Calculated mean nearest-neighbour distance and effective hole mass for crystals of space group I-42m

Below are 9 crystals of space group I-42m. Their mean nearest-neighbour distance and effective hole mass come from calculations with r2SCAN, run in VASP.

```
crystal	mean nearest-neighbour distance (Å)	hole mass (mₑ)
Be3CdO4	1.740	2.27
VAg3O4	1.949	1.51
HfTi3O8	1.899	1.48
KScHf2O6	2.144	1.23
CaHfAl2O6	1.946	1.03
NaLaPb2O6	2.234	0.74
Mg2AlCuTe4	2.666	0.56
ZnAg2GeS4	2.330	0.40
B4AsP3	1.974	0.26
```

On the whole, a larger mean nearest-neighbour distance goes with a smaller effective hole mass in this table. A few crystals may not follow this. The tendency does not hold everywhere. Take NaLaPb2O6 and B4AsP3. The mean nearest-neighbour distance of NaLaPb2O6 is 2.234 Å and that of B4AsP3 is 1.974 Å, so NaLaPb2O6 has the larger mean nearest-neighbour distance. Even so, the effective hole mass of NaLaPb2O6 is larger than that of B4AsP3, 0.74 mₑ compared with 0.26 mₑ. A useful pair is VAg3O4 and B4AsP3. Their mean nearest-neighbour distance is almost equal (1.949 Å and 1.974 Å), but the effective hole mass is 1.51 mₑ for VAg3O4 and 0.26 mₑ for B4AsP3.